### Table of lattice parameter a, density and formation energy for crystals of space group R-3m that contain arsenic

In this experiment the lattice parameter a, density and formation energy of 6 crystals of space group R-3m that contain arsenic were computed with WC, and SIESTA 5.4.2 was used for all runs. The table collects the results.

\begin{tabular}{lrrr}
\hline
crystal & a (Å) & density (g/cm³) & formation energy (eV/atom) \\
\hline
K4CdAs2 & 5.750 & 2.64 & -0.472 \\
Sr2AsBr & 4.509 & 4.27 & -1.796 \\
HgAsSe2 & 3.996 & 7.86 & -0.124 \\
MgGa2As2 & 3.919 & 4.82 & -0.339 \\
Na4HgAs2 & 5.087 & 3.77 & -0.424 \\
BaNa6As & 5.249 & 2.17 & -0.099 \\
\hline
\end{tabular}

In the lattice parameter a column, the top value is found for K4CdAs2 and the bottom value for MgGa2As2, 5.750 Å and 3.919 Å respectively. In most pairs of crystals, the one with the higher density has the smaller lattice parameter a. Compare K4CdAs2 with BaNa6As: although K4CdAs2 has the higher density, 2.64 g/cm³ as opposed to 2.17 g/cm³, its lattice parameter a (5.750 Å) is larger than that of BaNa6As (5.249 Å).